Calculated change in volume per atom, distance to the site's neighbours and density of states near the Fermi level of point defects in crystals that contain aluminium

We calculated the change in volume per atom, distance to the site's neighbours and density of states near the Fermi level of 10 point defects in crystals that contain aluminium with PBE. The calculations used VASP. The table gives the results.

| crystal | crystal structure | defect | change in volume (%) | mean distance to neighbours (Å) | DOS within 0.4 eV of the Fermi level (states/eV per atom) |
|---|---|---|---|---|---|
| Mn3Al3Ir2 | P-6m2 | 8.33% Zn | 0.7 | 2.67 | 0.53 |
| NbAl3Pt2 | Pmc2_1 | 25% Pd | 0.1 | 2.76 | 0.46 |
| Al4CuIr | I422 | Ga-doped, cell of 24 atoms | 1.5 | 2.66 | 0.40 |
| Zr2AlN | P6_3/mmc | 25% Ge | −0.8 | 3.07 | 0.40 |
| Zn2Al5 | C2/m | 10% Ge | 1.2 | 2.88 | 0.37 |
| Al2NiCu2Ag | P4mm | Li-doped, cell of 24 atoms | 0.7 | 2.57 | 0.29 |
| ZrAl3 | I4/mmm | 16.7% Ga | −0.2 | 2.95 | 0.27 |
| TaNbAl6 | C2/m | 8.33% Ge | 0.2 | 2.83 | 0.27 |
| ZrAlB4 | Pmmm | 12.5% Cd, +1% biaxial strain in the (001) plane | 0.4 | 2.55 | 0.17 |
| Hf2Al4C5 | R-3m | 25% In | 5.9 | 2.28 | 0.13 |

The distance to the site's neighbours ranges from 2.28 Å for Hf2Al4C5 with 25% In to 3.07 Å for Zr2AlN with 25% Ge. Distance to the site's neighbours and change in volume per atom mostly run in opposite directions. A larger distance to the site's neighbours usually comes with a smaller change in volume per atom. An exception is Zn2Al5 with 10% Ge. Its distance to the site's neighbours of 2.88 Å is larger than the 2.55 Å of ZrAlB4 with 12.5% Cd. Its change in volume per atom of 1.2 % is larger than the 0.4 % of ZrAlB4 with 12.5% Cd.